Mean nearest-neighbour distance, longitudinal speed of sound and Poisson's ratio for crystals of space group Pmm2

The mean nearest-neighbour distance, longitudinal speed of sound and Poisson's ratio given below for 12 crystals of space group Pmm2 were obtained from PET-MAD-S 1.6 calculations performed with UPET.

| crystal | mean nearest-neighbour distance (Å) | longitudinal speed of sound (km/s) | Poisson's ratio |
|---|---|---|---|
| GaInSbAs | 2.586 | 3.999 | 0.269 |
| AlInSbP | 2.526 | 4.598 | 0.292 |
| AlGaIn2Sb2As2 | 2.583 | 4.124 | 0.279 |
| HfTiNb2N4 | 2.161 | 7.248 | 0.189 |
| AlInBiP | 2.553 | 3.962 | 0.297 |
| AlCuSeS | 2.310 | 5.299 | 0.318 |
| Ta3Nb3Al2 | 2.639 | 4.689 | 0.323 |
| TaVP2 | 2.445 | 6.269 | 0.224 |
| AlInAsP | 2.491 | 5.160 | 0.281 |
| Al5GaSb5As | 2.606 | 4.593 | 0.267 |
| AlGaSbN | 2.132 | 4.998 | 0.305 |
| Mg3Zn5Te8 | 2.677 | 3.688 | 0.309 |

The longitudinal speed of sound ranges from 3.688 km/s for Mg3Zn5Te8 to 7.248 km/s for HfTiNb2N4. As a rule, though not in every case, the longitudinal speed of sound is lower for crystals whose mean nearest-neighbour distance is larger. A comparison of Ta3Nb3Al2 and AlInBiP runs against this tendency. Ta3Nb3Al2 has the larger mean nearest-neighbour distance of the two (2.639 Å against 2.553 Å), while its longitudinal speed of sound (4.689 km/s) is higher than that of AlInBiP (3.962 km/s). The longitudinal speed of sound falls steadily on going down the group in the series AlInAsP 5.160 km/s, AlInSbP 4.598 km/s, AlInBiP 3.962 km/s.